# Table of surface energy and ionisation energy for films with (110) faces

Below are 13 films with (110) faces. For each, the table gives surface energy and ionisation energy as calculated with r2SCAN in the unnamed plane-wave code.

| crystal | crystal structure | film | surface energy (J/m²) | ionisation energy (eV) |
|---|---|---|---|---|
| SiO2(110) | C222_1 | 13.0 Å | 1.97 | 6.602 |
| NbRuSb(110) | half-Heusler | 10.9 Å | 1.98 | 4.167 |
| CuI(110) | zinc blende | 10.6 Å | 0.14 | 4.814 |
| HgCdSe2(110) | Pmn2_1 | 11.4 Å | 0.25 | 5.707 |
| YNiBi(110) | half-Heusler | 13.5 Å | 1.21 | 3.540 |
| HgTe(110) | zinc blende | 14.0 Å | 0.15 | 5.070 |
| AlAgSe2(110) | I-42d | 10.7 Å | 0.42 | 6.037 |
| InAgSe2(110) | I-42d | 8.8 Å | 0.35 | 5.896 |
| Ba4P2O(110) | Cmce | 16.2 Å | 0.59 | 2.561 |
| Si2N2O(110) | Cmc2_1 | 14.1 Å | 2.03 | 6.921 |
| Cd2SeS(110) | P4/mmm | 5.5 Å | 0.30 | 5.524 |
| Rb2Se(110) | antifluorite | 17.2 Å | 0.24 | 3.479 |
| NbBiO4(110) | Cmc2_1 | 7.6 Å | 0.51 | 7.015 |

Sorting by ionisation energy does not put the surface energy in any clear order. The highest ionisation energy is that of NbBiO4(110), at 7.015 eV. The lowest ionisation energy is that of Ba4P2O(110), at 2.561 eV. Compare YNiBi(110) with Rb2Se(110). Ionisation energy: 3.540 eV and 3.479 eV, nearly the same. Surface energy: 1.21 J/m² and 0.24 J/m², clearly different.